Calculated mean nearest-neighbour distance, minimum direct gap and density of crystals of two elements

We calculated the mean nearest-neighbour distance, minimum direct gap and density of 16 crystals of two elements using LDA as implemented in SIESTA, and the results are collected in the following table.

\begin{tabular}{lrrrr}
\hline
crystal & structure & mean nearest-neighbour distance (Å) & minimum direct gap (eV) & density (g/cm³) \\
\hline
OsAs2 & Pnnm & 2.44 & 0.86 & 11.2 \\
BaSe & rock salt & 3.25 & 2.27 & 5.2 \\
ZrO2 & P2\_1/c & 2.07 & 3.59 & 6.0 \\
GeO2 & Pa-3 & 1.92 & 1.02 & 6.7 \\
CdF2 & fluorite & 2.30 & 3.40 & 6.7 \\
PdP2 & C2/c & 2.25 & 0.57 & 5.8 \\
BeSe & wurtzite & 2.20 & 4.78 & 4.4 \\
Zr3N4 & Fd-3m & 2.11 & 0.61 & 5.9 \\
Nb2O5 & Pmm2 & 1.91 & 1.98 & 5.2 \\
Si3N4 & I-43d & 1.74 & 4.09 & 3.5 \\
Li3Sb & Fm-3m & 2.77 & 2.65 & 3.6 \\
AlP & wurtzite & 2.36 & 2.34 & 2.4 \\
Mg3P2 & Pn-3m & 2.59 & 1.19 & 2.1 \\
CuI & P-3m1 & 2.59 & 1.79 & 6.4 \\
Si3Ge & Pmma & 2.36 & 0.56 & 3.2 \\
GeF2 & fluorite & 2.34 & 3.97 & 4.7 \\
\hline
\end{tabular}

The highest density in the table is found for OsAs2, at 11.2 g/cm³, and the lowest for Mg3P2, at 2.1 g/cm³. The density does not follow the minimum direct gap in any evident way across this set. Averaged over the 3 crystals that contain phosphorus, the density is 3.4 g/cm³, compared with 5.6 g/cm³ for the others. With LDA, volumes usually come out slightly too small, which makes the densities slightly too high.